This entry collects formation energy, bulk modulus, mean nearest-neighbour distance and density of 8 crystals that contain indium, each obtained with SevenNet-0 in SevenNet 0.13.0.

```
crystal,structure,formation energy (eV/atom),bulk modulus (GPa),mean nearest-neighbour distance (Å),density (g/cm³)
YInO3,C2/m,-2.515,114.9,2.1593,5.716
In3SbO6,R3,-1.468,119.2,2.1779,6.809
YScIn2N4,Cm,-0.801,156.5,2.3103,6.633
ScGaIn4N6,P3m1,-0.305,124.0,2.1049,6.029
InAuSn,P4/nmm,-0.215,48.2,2.9187,9.291
Ga5InSb3As3,Cm,-0.210,44.5,2.5627,5.259
InAg3,Cu3Au type,-0.050,79.2,2.9968,9.563
Mn5In6Co,Immm,0.128,60.9,2.6922,7.270
```

Crystals with a larger mean nearest-neighbour distance mostly have a higher formation energy as well, though not without exception. In3SbO6 and ScGaIn4N6 go against this tendency: In3SbO6 has the larger mean nearest-neighbour distance (2.1779 Å against 2.1049 Å), yet its formation energy is lower (−1.468 eV/atom against −0.305 eV/atom). The mean nearest-neighbour distance ranges from 2.1049 Å for ScGaIn4N6 to 2.9968 Å for InAg3.